### Computed minimum direct gaps for crystals of space group Cm that contain arsenic

For 12 crystals of space group Cm that contain arsenic, the minimum direct gaps were computed with LAK in VASP 6.6.1, and the results appear in the table. The calculations started from structures that had already been relaxed with PBEsol. The mean atomic mass in the table was not a result of the calculations. It followed directly from the chemical formula.

```
crystal     mean atomic mass (u)  minimum direct gap (eV)
AlGa2As3N6                  39.6                    1.768
LaAs3O8                     41.0                    3.210
Al4SbAs2P                   51.3                    1.594
K4AgAuSbAs                  82.2                    1.585
Al2AsP                      40.0                    2.449
In3AsP2                     80.2                    1.220
YAs3O8                      36.8                    2.447
Cs4As3Cl3                   86.3                    0.642
AlGa6SbAs6                  72.6                    1.146
Ga4SbAs2P                   72.7                    0.704
AlIn4As5                    86.1                    0.999
GaIn2As3                    87.4                    0.661
```

Crystals with a higher mean atomic mass mostly had a smaller minimum direct gap. One exception was LaAs3O8 compared with AlGa2As3N6. Its mean atomic mass was higher, at 41.0 u versus 39.6 u, but its minimum direct gap, at 3.210 eV, was larger than the 1.768 eV of AlGa2As3N6. The 3 crystals that contain indium had a mean minimum direct gap of 0.960 eV, the rest one of 1.727 eV.